# Ionisation energy, band gap and electron affinity of sheets that contain zirconium

This table collects calculated ionisation energy, band gap and electron affinity for 7 sheets that contain zirconium, obtained with r2SCAN+rVV10 in VASP. The geometries used here come from an earlier relaxation with PBE+D3(BJ).

| crystal | form | ionisation energy (eV) | band gap (eV) | electron affinity (eV) |
|---|---|---|---|---|
| ZrSe2 | 5 layers | 5.83 | 0.5 | 5.36 |
| ZrHf4S10 | 2 layers | 6.67 | 1.4 | 5.26 |
| ZrSe3 | single layer | 5.53 | 0.5 | 5.04 |
| ZrS2 | 2 layers | 6.69 | 1.3 | 5.35 |
| ZrHfSe4 | 3 layers | 5.81 | 0.6 | 5.24 |
| ZrSnSe3S | single layer | 6.32 | 1.1 | 5.25 |
| ZrHfS4 | single layer | 6.69 | 1.4 | 5.27 |

A larger band gap mostly goes with a higher ionisation energy in this table. The tendency does not hold for ZrHf4S10 and ZrS2. Although ZrHf4S10 has a larger band gap, 1.4 eV against 1.3 eV, its ionisation energy of 6.67 eV is lower than the 6.69 eV of ZrS2. Averaged over the 4 crystals that contain sulfur, the ionisation energy is 6.59 eV. The remaining crystals average 5.72 eV.